Computed Poisson's ratio and band gap: crystals of three elements

Using Quantum ESPRESSO 7.5 with PW91, we computed Poisson's ratio and band gap for 7 crystals of three elements. The values follow. As is usual for PW91, the band gaps here are likely smaller than measured values.

```
crystal         structure  Poisson's ratio  band gap (eV)
Ti4C3N              Pm-3m             0.20           0.00
CaTiO3   cubic perovskite             0.25           1.89
SrTiO3   cubic perovskite             0.24           1.84
YNiBi        half-Heusler             0.25           0.20
ScNiBi       half-Heusler             0.25           0.18
PbTiO3   cubic perovskite             0.28           1.67
BaTiO3   cubic perovskite             0.23           1.78
```

Values of Poisson's ratio run from 0.20 (Ti4C3N) up to 0.28 (PbTiO3). Sorting by the band gap gives no clear trend in the Poisson's ratio. The Poisson's ratio drops steadily down the group (CaTiO3 0.25, SrTiO3 0.24, BaTiO3 0.23).